Each row gives the gap between filled and empty levels and substitution energy of one of 12 point defects in crystals that contain oxygen, as calculated with r2SCAN in the unnamed code.

| crystal | crystal structure | defect | gap between filled and empty levels (eV) | substitution energy (eV) |
|---|---|---|---|---|
| Si2N2O | Cmc2_1 | Cd-doped, cell of 40 atoms | 0.165 | 9.12 |
| LaAlO3 | R-3c | Cu-doped, cell of 70 atoms | 1.524 | 7.33 |
| ScTaO4 | P2/c | Mo-doped, cell of 24 atoms | 0.510 | 4.17 |
| BiFeO3 | R3c | Te-doped, cell of 40 atoms | 0.000 | 4.08 |
| ZrO2 | rutile | La-doped, cell of 24 atoms | 0.000 | 3.68 |
| Ga4CdO7 | C2/c | Ni-doped, cell of 24 atoms | 1.445 | 3.49 |
| SiGeO4 | Cmmm | Al-doped, cell of 48 atoms | 0.000 | 0.89 |
| ZnGeO3 | R3c | Ga-doped, cell of 40 atoms | 0.000 | 0.74 |
| BaSb2O6 | P-31m | Ca-doped, cell of 54 atoms | 3.730 | 0.72 |
| Bi2SeO2 | I4/mmm | Mo-doped, cell of 25 atoms | 0.203 | 0.63 |
| Li4Co3OF8 | Cm | Fe-doped, cell of 48 atoms | 0.460 | -0.27 |
| TaNbO5 | Pm | F-doped, cell of 28 atoms | 0.000 | -0.63 |

Here gap between filled and empty levels and substitution energy vary without a clear connection.

Only neutral defects are considered, and atoms are taken from or given to the pure elements.